This table contains 13 crystals of space group C2/m that contain antimony. Their Debye temperature and bulk modulus were computed in UPET with PET-OMat-S.

```
crystal        elastic Debye temperature (K)  bulk modulus (GPa)
MnSb4                                    233                  37
MnRhSb6                                  269                  60
GaSbO4                                   429                 147
MnCoSb6                                  285                  62
ScAlSb2O6                                508                 117
Ni3Sb4                                   233                  91
K2BiSbTe4                                167                  25
Sr2CaMgCu4Sb4                            238                  46
Na2BiSbTe4                               169                  27
MnNiSb6                                  284                  63
K2BiSbS4                                 260                  39
Ru3OsSb8                                 327                 118
GeBiSbTe4                                129                  31
```

For GaSbO4 a bulk modulus of 147 GPa was obtained, the highest in the set, and for K2BiSbTe4 one of 25 GPa, the lowest. A tendency is seen for the bulk modulus to rise with the Debye temperature: a higher Debye temperature mostly goes with a higher bulk modulus. An exception is found in MnRhSb6 and Ni3Sb4: the Debye temperature of MnRhSb6 is higher (269 K against 233 K), yet its bulk modulus is lower (60 GPa against 91 GPa). Averaged over the 4 crystals that contain bismuth, the bulk modulus is 30 GPa, while the remaining crystals average 82 GPa.